Computed values of mean nearest-neighbour distance and density across crystals of space group Pm

For 15 crystals of space group Pm, the mean nearest-neighbour distance and density were calculated with PET-MAD-S 1.6+D3(BJ) using UPET 0.3.1. The results are collected in the following table. The mean atomic mass listed in the table is not a result of the calculations but follows directly from the chemical formula.

```
crystal       mean atomic mass (u)  mean nearest-neighbour distance (Å)  density (g/cm³)
Bi3SbTe4Se2                 141.70                                 3.00            7.314
Bi2SbAsTe5Se                133.16                                 2.94            6.948
Bi2Sb2Se3S3                  99.46                                 2.77            6.254
In2Bi2Te3S3                 112.66                                 2.75            6.546
NaSbBr2Cl2                   62.58                                 2.72            3.564
In8Te3Se3S2                 100.15                                 2.64            5.405
SbAsSeSI2                    93.59                                 2.64            5.226
Hf2Se3S                     104.33                                 2.60            7.056
ZnCdTeSe                     96.09                                 2.55            5.690
Al3GaInAs5                   64.01                                 2.46            4.512
W3MoSe4S4                    90.97                                 2.44            7.811
ZnSnO2                       54.02                                 2.03            5.490
ScAlGaInN4                   39.06                                 1.95            5.140
Si8GeSnC10                   26.81                                 1.89            4.060
SiGe5N8                      35.95                                 1.80            5.025
```

No crystal in the table exceeds the mean nearest-neighbour distance of Bi3SbTe4Se2, which is 3.00 Å, and none falls below that of SiGe5N8, which is 1.80 Å. There is a general tendency for the mean atomic mass to be higher in crystals with a larger mean nearest-neighbour distance. Not every pair follows the trend, however. NaSbBr2Cl2 has a larger mean nearest-neighbour distance than ZnCdTeSe, with 2.72 Å compared with 2.55 Å, but its mean atomic mass of 62.58 u is lower than the 96.09 u of ZnCdTeSe. Although the mean nearest-neighbour distance is almost identical for In2Bi2Te3S3 (2.75 Å) and NaSbBr2Cl2 (2.72 Å), the mean atomic mass is 112.66 u for the former and 62.58 u for the latter.

The calculations give no indication of whether each of these crystals can be produced. Some of them have so far been described only in theory.